The minimum direct gap, electron affinity and ionisation energy of 6 films with (10-11) faces are given in the table below. None of these values is measured: each was calculated with PBEsol in VASP 6.6.1. Before these calculations, the structures were relaxed using a different method, PBE.

```json
[
  {"crystal": "BaCd2As2(10-11)", "crystal structure": "P-3m1", "film": "10.6 Å", "minimum direct gap (eV)": 0.53, "electron affinity (eV)": 3.3, "ionisation energy (eV)": 3.78},
  {"crystal": "Li6TeO6(10-11)", "crystal structure": "R-3", "film": "5.0 Å", "minimum direct gap (eV)": 2.68, "electron affinity (eV)": 2.1, "ionisation energy (eV)": 4.73},
  {"crystal": "TiO2(10-11)", "crystal structure": "P3_121", "film": "3.9 Å", "minimum direct gap (eV)": 2.59, "electron affinity (eV)": 4.9, "ionisation energy (eV)": 7.47},
  {"crystal": "GeO2(10-11)", "crystal structure": "P3_221", "film": "10.5 Å", "minimum direct gap (eV)": 0.98, "electron affinity (eV)": 6.7, "ionisation energy (eV)": 7.62},
  {"crystal": "Li3Bi(10-11)", "crystal structure": "P6_3/mmc", "film": "11.2 Å", "minimum direct gap (eV)": 0.58, "electron affinity (eV)": 2.7, "ionisation energy (eV)": 3.28},
  {"crystal": "Al2O3(10-11)", "crystal structure": "R-3c", "film": "6.0 Å", "minimum direct gap (eV)": 4.71, "electron affinity (eV)": 3.5, "ionisation energy (eV)": 8.17}
]
```

In most cases a larger minimum direct gap goes with a higher ionisation energy. Li6TeO6(10-11) and GeO2(10-11) are a case where the tendency fails, since Li6TeO6(10-11) has the larger minimum direct gap (2.68 eV compared with 0.98 eV) but an ionisation energy that is lower (4.73 eV compared with 7.62 eV). Looking at the minimum direct gap, the two ends of the range are Al2O3(10-11) at 4.71 eV and BaCd2As2(10-11) at 0.53 eV.